# Change in volume per atom, density of states near the Fermi level, substitution energy and distance to the site's neighbours across a set of point defects in crystals that contain yttrium

Listed below are change in volume per atom, density of states near the Fermi level, substitution energy and distance to the site's neighbours of 7 point defects in crystals that contain yttrium. Every value was calculated with r2SCAN using VASP 6.6.1.

| crystal | crystal structure | defect | change in volume (%) | DOS within 0.4 eV of the Fermi level (states/eV per atom) | substitution energy (eV) | mean distance to neighbours (Å) |
|---|---|---|---|---|---|---|
| YB4 | P4/mbm | Ga-doped, cell of 40 atoms | 4.11 | 0.120 | 4.812 | 1.97 |
| YRu2Si2 | I4/mmm | Ge-doped, cell of 25 atoms | 0.64 | 0.463 | 0.618 | 2.45 |
| YAl2 | cubic Laves | Sn-doped, cell of 24 atoms | 1.35 | 0.420 | 0.101 | 2.88 |
| YGa5Co | P4/mmm | Ni-doped, cell of 28 atoms | 0.43 | 0.330 | -0.157 | 2.47 |
| YZn | CsCl type | Ga-doped, cell of 32 atoms | -0.02 | 0.761 | -0.660 | 3.09 |
| YB2 | P6/mmm | Hf-doped, cell of 24 atoms | -2.62 | 0.270 | -0.938 | 2.63 |
| Y2PCl3 | P4/mmm | S-doped, cell of 24 atoms | -0.72 | 0.101 | -2.248 | 2.82 |

At the top of the range, Ga-doped YB4 reaches a change in volume per atom of 4.11 %. At the bottom stands Hf-doped YB2 with -2.62 %. The substitution energy and the change in volume per atom tend to rise together: a crystal whose substitution energy is higher usually has a larger change in volume per atom. Ge-doped YRu2Si2 runs against this: its substitution energy is higher than that of Sn-doped YAl2 (0.618 eV against 0.101 eV), yet its change in volume per atom, 0.64 %, is smaller than the 1.35 % of Sn-doped YAl2. All defects here are neutral. Their energies refer to atoms exchanged with the pure elements.